This table collects calculated values for 13 films that contain indium. The properties shown are minimum direct gap and electron affinity, and every value comes from HSE06+D3(BJ) calculations in VASP. The crystal structures used here were relaxed beforehand with a different method, r2SCAN.

| crystal | crystal structure | film | minimum direct gap (eV) | electron affinity (eV) |
|---|---|---|---|---|
| InAs(10-10) | wurtzite | 14.9 Å | 1.0 | 4.163 |
| In3AsPN(010) | Cm | 8.1 Å | 1.6 | 4.045 |
| Al2GaIn2P5(11-20) | R3m | 4.0 Å | 2.9 | 3.399 |
| GaIn2Sb2As(010) | Imm2 | 19.9 Å | 0.5 | 4.400 |
| GaIn2SbAs2(010) | Imm2 | 12.9 Å | 1.1 | 3.768 |
| Ga3In2As4P(11-20) | R3m | 4.1 Å | 2.5 | 3.351 |
| Al2InSb2As(010) | Cm | 8.7 Å | 1.7 | 3.737 |
| InGaZnO4(11-20) | R3m | 6.6 Å | 3.3 | 4.146 |
| Ga2InSbAs2(11-20) | P3m1 | 6.4 Å | 1.0 | 4.415 |
| AlIn2SbAs2(100) | Imm2 | 8.7 Å | 1.6 | 3.640 |
| In3Sb2As(100) | I-4m2 | 6.8 Å | 1.2 | 4.232 |
| In2SbP(11-20) | P3m1 | 8.9 Å | 1.7 | 3.652 |
| In3P2N(11-20) | P3m1 | 5.9 Å | 1.6 | 4.237 |

In this table, a larger minimum direct gap mostly comes with a smaller electron affinity. We should read this as a tendency, since not every pair of crystals follows it. One exception is given by InGaZnO4(11-20) and AlIn2SbAs2(100), with values of minimum direct gap of 3.3 eV and 1.6 eV and values of electron affinity of 4.146 eV and 3.640 eV. Here the crystal with the larger minimum direct gap, InGaZnO4(11-20), has the larger electron affinity. It helps to compare groups. Among the 9 crystals that contain arsenic, the minimum direct gap averages 1.4 eV, whereas the remaining crystals average 2.4 eV.